Crystals with the rock-salt structure: density and lattice parameter a

The values in the table are not measured but calculated: density and lattice parameter a for 13 crystals with the rock-salt structure, obtained with MACE-MPA-0 in MACE 0.3.16. The mean atomic mass is not a result of the calculations. It follows directly from the chemical formula.

| crystal | density (g/cm³) | a (Å) | mean atomic mass (u) |
|---|---|---|---|
| TaC | 14.352 | 4.470 | 96 |
| MnO | 5.044 | 4.537 | 35 |
| AgTe | 7.758 | 5.864 | 118 |
| GaTe | 6.313 | 5.921 | 99 |
| TlBr | 6.082 | 6.771 | 142 |
| TbTe | 8.072 | 6.178 | 143 |
| BP | 3.383 | 4.345 | 21 |
| ZrSe | 6.864 | 5.481 | 85 |
| HoN | 10.263 | 4.874 | 89 |
| SiSn | 5.486 | 5.622 | 73 |
| TaN | 14.719 | 4.448 | 97 |
| ZrTe | 7.076 | 5.900 | 109 |
| TiB | 4.281 | 4.499 | 29 |

Looking down the lattice parameter a column, the largest value belongs to TlBr (6.771 Å) and the smallest to BP (4.345 Å). As a rule, the lattice parameter a and the mean atomic mass rise together here, although the rule need not hold for every pair. Check SiSn and TaN for yourself. SiSn has the larger lattice parameter a (5.622 Å, against 4.448 Å for TaN), yet its mean atomic mass (73 u) is lower than that of TaN (97 u). Compare TaN with TiB. Their lattice parameters a are almost equal, 4.448 Å and 4.499 Å, while their mean atomic masses differ clearly: 97 u against 29 u.